Listed are 15 crystals of space group P-3m1 together with their Young's modulus, formation energy and elastic constant C11. The values were calculated in UPET 0.3.1 with PET-MAD-S 1.6.

| crystal | Young's modulus (GPa) | formation energy (eV/atom) | C11 (GPa) |
|---|---|---|---|
| TiNbN2 | 458.28 | -1.64 | 524.4 |
| Ta5MoC6 | 357.45 | -0.60 | 440.6 |
| Ti2MoN3 | 347.28 | -1.41 | 438.3 |
| ZnIr2Si2 | 172.25 | -0.53 | 291.7 |
| Nb2Mo | 105.21 | -0.04 | 178.9 |
| P3Se2S | 61.94 | 0.44 | 121.5 |
| Ge2PbS3 | 90.86 | -0.33 | 104.9 |
| BaCa2F6 | 77.22 | -4.20 | 104.7 |
| Mg3Pd2 | 75.65 | -0.54 | 103.5 |
| AlAuSn2 | 61.47 | -0.04 | 97.2 |
| Ge2PbSe3 | 80.92 | -0.30 | 96.1 |
| CdPb2S3 | 68.76 | -0.70 | 90.0 |
| Ge2PbTe3 | 71.12 | -0.17 | 81.4 |
| Li5AgCl6 | 50.03 | -1.84 | 61.1 |
| In2AuSb3 | 24.95 | -0.02 | 60.6 |

A tendency can be seen for the Young's modulus to be higher in those crystals whose elastic constant C11 is higher. The tendency does not hold for P3Se2S and Ge2PbSe3. With an elastic constant C11 of 121.5 GPa, P3Se2S exceeds Ge2PbSe3 (96.1 GPa) in this respect, but its Young's modulus of 61.94 GPa is lower than that of Ge2PbSe3, which is 80.92 GPa. A mean Young's modulus of 269.98 GPa is found for the 3 entries that contain molybdenum, compared with 107.79 GPa for the rest of the table. With 458.28 GPa, TiNbN2 shows the highest Young's modulus of the set, while In2AuSb3, with 24.95 GPa, shows the lowest.